Table lists 20 crystals that contain bismuth with density and mean nearest-neighbour distance, calculated with AM05 in VASP 6.6.1. Mean atomic mass: taken from the formula, not computed.

```json
[
  {"crystal": "Li2VBiO6", "structure": "R3", "density (g/cm³)": 5.5, "mean nearest-neighbour distance (Å)": 1.92, "mean atomic mass (u)": 37.0},
  {"crystal": "Na2VBiO6", "structure": "R3", "density (g/cm³)": 5.1, "mean nearest-neighbour distance (Å)": 2.00, "mean atomic mass (u)": 40.2},
  {"crystal": "LiBiO3", "structure": "R-3c", "density (g/cm³)": 7.2, "mean nearest-neighbour distance (Å)": 1.96, "mean atomic mass (u)": 52.8},
  {"crystal": "ScBiO3", "structure": "R3c", "density (g/cm³)": 7.4, "mean nearest-neighbour distance (Å)": 2.10, "mean atomic mass (u)": 60.4},
  {"crystal": "BaNaHfBiO6", "structure": "F-43m", "density (g/cm³)": 7.5, "mean nearest-neighbour distance (Å)": 2.23, "mean atomic mass (u)": 64.4},
  {"crystal": "NaBiS2", "structure": "P4/mmm", "density (g/cm³)": 5.4, "mean nearest-neighbour distance (Å)": 2.76, "mean atomic mass (u)": 74.0},
  {"crystal": "Ba2TaBiO6", "structure": "R-3", "density (g/cm³)": 8.1, "mean nearest-neighbour distance (Å)": 2.17, "mean atomic mass (u)": 76.1},
  {"crystal": "Ba2TaBiO6", "structure": "Pmm2", "density (g/cm³)": 7.1, "mean nearest-neighbour distance (Å)": 2.13, "mean atomic mass (u)": 76.1},
  {"crystal": "V2Fe2BiAs", "structure": "P-4m2", "density (g/cm³)": 9.2, "mean nearest-neighbour distance (Å)": 2.43, "mean atomic mass (u)": 82.9},
  {"crystal": "Mg3Bi2", "structure": "P-3m1", "density (g/cm³)": 5.9, "mean nearest-neighbour distance (Å)": 2.96, "mean atomic mass (u)": 98.2},
  {"crystal": "Bi2SeO2", "structure": "I4/mmm", "density (g/cm³)": 9.6, "mean nearest-neighbour distance (Å)": 2.51, "mean atomic mass (u)": 105.8},
  {"crystal": "In4BiSbP2", "structure": "Pmm2", "density (g/cm³)": 5.8, "mean nearest-neighbour distance (Å)": 2.66, "mean atomic mass (u)": 106.5},
  {"crystal": "Ni3CuBi2", "structure": "P-6m2", "density (g/cm³)": 11.7, "mean nearest-neighbour distance (Å)": 2.62, "mean atomic mass (u)": 109.6},
  {"crystal": "Nb6BiSb", "structure": "Pm-3", "density (g/cm³)": 10.1, "mean nearest-neighbour distance (Å)": 2.69, "mean atomic mass (u)": 111.0},
  {"crystal": "Ga2BiSb", "structure": "P-4m2", "density (g/cm³)": 6.4, "mean nearest-neighbour distance (Å)": 2.69, "mean atomic mass (u)": 117.5},
  {"crystal": "BiSI", "structure": "Pnma", "density (g/cm³)": 6.2, "mean nearest-neighbour distance (Å)": 2.80, "mean atomic mass (u)": 122.6},
  {"crystal": "GaBi", "structure": "zinc blende", "density (g/cm³)": 7.2, "mean nearest-neighbour distance (Å)": 2.75, "mean atomic mass (u)": 139.4},
  {"crystal": "GeBi2Te4", "structure": "I-4m2", "density (g/cm³)": 7.3, "mean nearest-neighbour distance (Å)": 3.01, "mean atomic mass (u)": 143.0},
  {"crystal": "YBi", "structure": "rock salt", "density (g/cm³)": 8.1, "mean nearest-neighbour distance (Å)": 3.12, "mean atomic mass (u)": 148.9},
  {"crystal": "Au2SnBi", "structure": "P-6m2", "density (g/cm³)": 12.5, "mean nearest-neighbour distance (Å)": 2.82, "mean atomic mass (u)": 180.4}
]
```

Crystals with a larger mean nearest-neighbour distance mostly have a higher mean atomic mass as well. Counterexample: mean nearest-neighbour distance of NaBiS2 is larger than that of Bi2SeO2 (2.76 Å, 2.51 Å), yet the mean atomic mass of NaBiS2 is lower (74.0 u, 105.8 u). Mg3Bi2 and Ga2BiSb also go against the trend: Mg3Bi2 has the larger mean nearest-neighbour distance (2.96 Å vs. 2.69 Å), but its mean atomic mass is lower (98.2 u vs. 117.5 u). Mean nearest-neighbour distance is almost the same for NaBiS2 and GaBi, 2.76 Å and 2.75 Å. Mean atomic mass differs clearly: 74.0 u and 139.4 u.